Comparing Fermi velocity, degree of spin polarisation near the Fermi level and net spin moment per atom among crystals of space group R-3m

The table below lists the calculated Fermi velocity, degree of spin polarisation near the Fermi level and net spin moment per atom of 8 crystals of space group R-3m, obtained with vdW-DF-cx in SIESTA 5.4.2. We used crystal structures relaxed earlier with PBEsol.

| crystal | mean Fermi velocity (×10⁵ m/s) | degree of spin polarisation (%) | net moment per atom (μB) |
|---|---|---|---|
| Fe2CoNi | 2.3 | 24.06 | 1.7 |
| Co3Rh | 2.8 | 29.95 | 1.3 |
| Co3Ir | 2.8 | 23.22 | 1.2 |
| Co3Ru | 3.1 | 32.68 | 1.0 |
| CoRh | 3.5 | 10.80 | 1.0 |
| CoCu | 3.3 | 65.01 | 0.7 |
| CoIr | 4.0 | 4.10 | 0.7 |
| CoRu | 4.1 | 7.94 | 0.2 |

Among these crystals, CoRu has the highest Fermi velocity at 4.1 ×10⁵ m/s, while Fe2CoNi has the lowest at 2.3 ×10⁵ m/s. Looking down the table, the crystals with a higher Fermi velocity mostly show a smaller net spin moment per atom. Not every crystal follows this pattern. Compare CoRh and CoCu, whose Fermi velocity values are 3.5 ×10⁵ m/s and 3.3 ×10⁵ m/s, respectively. Although the Fermi velocity of CoRh is higher, its net spin moment per atom (1.0 μB) is larger than that of CoCu (0.7 μB).